The density, volume per atom and transverse speed of sound given here for 9 crystals of space group Im-3m are computed values. They come from PBEsol calculations carried out with GPAW.

| crystal | density (g/cm³) | volume per atom (Å³) | transverse speed of sound (km/s) |
|---|---|---|---|
| Al4Co3Os | 8.217 | 11.998 | 4.01 |
| Al4CoOs3 | 11.738 | 13.043 | 3.16 |
| YSc3Cu4 | 5.683 | 17.457 | 2.68 |
| Y3ScCu4 | 6.103 | 19.244 | 2.47 |
| Sc4Ag3Rh | 6.823 | 18.445 | 2.39 |
| Sc4AgRh3 | 7.313 | 16.928 | 2.16 |
| Ta7Ag | 16.350 | 17.450 | 2.00 |
| Y4Cd3Hg | 7.452 | 24.885 | 1.95 |
| Y4CdHg3 | 8.968 | 24.761 | 1.75 |

The transverse speed of sound generally decreases with increasing volume per atom. This holds for most, though not necessarily all, of the crystals. An example against the trend is Y3ScCu4. Its volume per atom of 19.244 Å³ exceeds the 17.450 Å³ of Ta7Ag. Its transverse speed of sound of 2.47 km/s is nonetheless higher than that of Ta7Ag, which is 2.00 km/s. The transverse speed of sound of Al4Co3Os is the highest in this set, at 4.01 km/s. At the other end, Y4CdHg3 has a transverse speed of sound of 1.75 km/s.